Table of net spin moments per atom for crystals of four elements

In the table, 8 crystals of four elements are listed together with their net spin moments per atom, obtained from r2SCAN calculations performed in the unnamed code. The crystal structures used here had previously been relaxed with PBEsol. The mean atomic mass listed for each crystal is fixed by its formula rather than computed.

| crystal | structure | mean atomic mass (u) | net moment per atom (μB) |
|---|---|---|---|
| La2Mn3Ir3Ge4 | P2/m | 109 | 0.7 |
| Hf2Ti2VN5 | Imm2 | 57 | 0.2 |
| SrCaRh3O8 | R3m | 43 | 0.1 |
| SrCaRu2O6 | P4/nbm | 43 | 0.4 |
| NbAl2Co8W | P3m1 | 67 | 0.9 |
| VCuI2F | P2/m | 77 | 0.0 |
| Tl4MoPbCl12 | R-3m | 86 | 0.1 |
| TiMo3CN3 | P3m1 | 49 | 0.1 |

Of the crystals listed, NbAl2Co8W has the largest net spin moment per atom, 0.9 μB, and VCuI2F has the smallest net spin moment per atom, 0.0 μB. No tendency linking the net spin moment per atom to the mean atomic mass could be identified from these data.